## Crystals that contain aluminium and their density of states near the Fermi level, mean nearest-neighbour distance and density

We calculated density of states near the Fermi level, mean nearest-neighbour distance and density for 9 crystals that contain aluminium with PBEsol, using VASP, and put the results in the table below. Just to be clear, the mean atomic mass comes from the formula, not from the calculations.

| crystal | mean atomic mass (u) | DOS within 0.2 eV of the Fermi level (states/eV per atom) | mean nearest-neighbour distance (Å) | density (g/cm³) |
|---|---|---|---|---|
| MgAl2 (cubic Laves) | 26.09 | 0.363 | 2.85 | 2.3 |
| Mn4Al3 (I4/mmm) | 42.96 | 0.745 | 2.42 | 6.1 |
| ZnAlAuO4 (R3m) | 50.48 | 0.309 | 1.95 | 7.4 |
| AlNi3 (Pmmn) | 50.77 | 1.200 | 2.46 | 7.7 |
| NbAlCoNi (Pmmm) | 59.38 | 0.776 | 2.53 | 7.7 |
| NbAl (WC type) | 59.94 | 0.692 | 2.85 | 5.9 |
| Al2Ni6BiSb (Pmm2) | 73.69 | 0.544 | 2.39 | 8.4 |
| TiAl2RuW (I4mm) | 77.35 | 0.727 | 2.62 | 8.8 |
| AlCuPtRh (F-43m) | 97.13 | 0.700 | 2.61 | 11.8 |

As far as this table goes, density and mean nearest-neighbour distance look unrelated.